**Crystals that contain iodine: elastic constant C11, elastic constant C12 and formation energy**

The following values of elastic constant C11, elastic constant C12 and formation energy were calculated for 10 crystals that contain iodine with PET-OMat-S, using UPET 0.3.1. No calculation is involved in the mean atomic mass, which is determined by the formula.

```
crystal    structure  C11 (GPa)  C12 (GPa)  mean atomic mass (u)  formation energy (eV/atom)
La2Ir2I     P6_3/mmc        130         86                157.83                      -1.049
Hf2Sn2PI        P4mm        122         80                125.38                      -0.277
Co2IN           P3m1        120         60                 64.69                       0.351
CoNiPI          P3m1         89         46                 68.88                       0.008
MnNiPI          P3m1         67         41                 67.88                      -0.115
MnCdPI          P3m1         55         36                 81.31                      -0.080
Cs2LuAuI6     P4/mmm         39         11                139.92                      -1.251
Cs2GePbI6     P4/mmm         37          6                130.71                      -1.032
CsTlICl         P4mm         19         11                124.91                      -1.439
V2Se8I          I422         17          9                 78.23                      -0.436
```

- At 86 GPa, the elastic constant C12 of La2Ir2I is the highest in the set. That of Cs2GePbI6, 6 GPa, is the lowest.
- Crystals with a higher elastic constant C11 tend to have a higher elastic constant C12.
- The tendency does not hold for Cs2GePbI6 and CsTlICl. The elastic constant C11 of Cs2GePbI6 is higher, 37 GPa against 19 GPa, but its elastic constant C12, 6 GPa, is lower than that of CsTlICl, 11 GPa.
- The mean elastic constant C12 is 9 GPa among the 3 crystals that contain caesium and 51 GPa among the others.